### Results for crystals that contain oxygen, band gap, maximum zone-centre phonon frequency without LO shift and minimum optical phonon frequency

The table below gives the band gap, maximum zone-centre phonon frequency without LO shift and minimum optical phonon frequency of 11 crystals that contain oxygen, all calculated with PBEsol in the unnamed plane-wave code.

```
crystal         band gap (eV)  max. phonon at Γ, no LO shift (cm⁻¹)  min. optical phonon at Γ (cm⁻¹)
BaCaO2 (R-3m)           0.000                                 537.7                           -189.4
CaGaO (P4/nmm)          0.000                                 384.0                           -151.6
InOF (Fddd)             1.461                                 592.4                            -39.2
RbCeSeO (Pmm2)          0.000                                 328.1                             51.4
ZrHfO4 (C2/m)           4.083                                 768.0                             69.7
MnSO4 (Cmcm)            1.222                                1195.6                             91.2
ZnCdO2 (P-4m2)          0.000                                 494.8                             93.2
MgHfTa2O8 (P2)          3.976                                 839.3                            100.3
Ga2CdO4 (I-4)           1.774                                 715.8                            102.7
HfSiN2O (Cc)            3.749                                 997.7                            108.8
Mg2SiSnO6 (R3)          3.542                                 690.6                            195.4
```

As a tendency, a larger band gap goes with a higher maximum zone-centre phonon frequency without LO shift. Compare ZrHfO4 with MnSO4: band gap 4.083 eV against 1.222 eV, maximum zone-centre phonon frequency without LO shift 768.0 cm⁻¹ against 1195.6 cm⁻¹. The band gap of ZrHfO4 is larger, and still its maximum zone-centre phonon frequency without LO shift is lower. MnSO4 has the highest maximum zone-centre phonon frequency without LO shift in the table (1195.6 cm⁻¹). The lowest maximum zone-centre phonon frequency without LO shift belongs to RbCeSeO (328.1 cm⁻¹). Averaged over the 3 crystals that contain hafnium, the maximum zone-centre phonon frequency without LO shift is 868.3 cm⁻¹, against 617.4 cm⁻¹ for the rest. In the phonon table, negative frequencies stand for imaginary ones. Where one appears, the structure is not stable in this form.